### Calculated density and formation energy of crystals of space group P3m1

Using VASP at the PBE level, we obtain the density and formation energy for 10 crystals of space group P3m1. The table below summarizes them.

<table>
<tr><th>crystal</th><th>density (g/cm³)</th><th>formation energy (eV/atom)</th></tr>
<tr><td>Zr2HfTaN4</td><td>10.7</td><td>-1.54</td></tr>
<tr><td>MnFe2Pt</td><td>11.7</td><td>0.18</td></tr>
<tr><td>B6Sb2P3N</td><td>4.4</td><td>0.19</td></tr>
<tr><td>MgCd3Se2S2</td><td>4.5</td><td>-0.78</td></tr>
<tr><td>Y2Au2GeSn</td><td>9.4</td><td>-0.83</td></tr>
<tr><td>MgCd2Te3</td><td>4.9</td><td>-0.60</td></tr>
<tr><td>ScAl2BN4</td><td>3.3</td><td>-1.04</td></tr>
<tr><td>Rb5Hg3</td><td>3.4</td><td>-0.12</td></tr>
<tr><td>Zn3Cd2CuO6</td><td>5.8</td><td>-1.07</td></tr>
<tr><td>VCrMo4N6</td><td>8.3</td><td>-0.54</td></tr>
</table>

The data reveal no systematic link between the formation energy and the density. For the density, MnFe2Pt marks the upper end of the table at 11.7 g/cm³, and ScAl2BN4 marks the lower end at 3.3 g/cm³.